## Calculated density and lattice parameter a of crystals of space group Pm-3m that contain boron

Calculations with SCAN, run in VASP 6.6.1, supplied the density and lattice parameter a of the 7 crystals of space group Pm-3m that contain boron collected in the table below. The mean atomic mass listed in the table is not a result of the calculations. It follows directly from the chemical formula.

```
crystal  density (g/cm³)  a (Å)  mean atomic mass (u)
ScPt3B             14.48   4.19                 128.2
ScRh3B              8.95   4.07                  72.9
ScZn3B              5.79   4.16                  50.4
LaB6                4.76   4.14                  29.1
YB6                 3.76   4.08                  22.0
SrB6                3.46   4.18                  21.8
CaB6                2.47   4.13                  15.0
```

The lattice parameter a spans a range from 4.07 Å for ScRh3B up to 4.19 Å for ScPt3B. No consistent relation between the density and the lattice parameter a emerges from these values.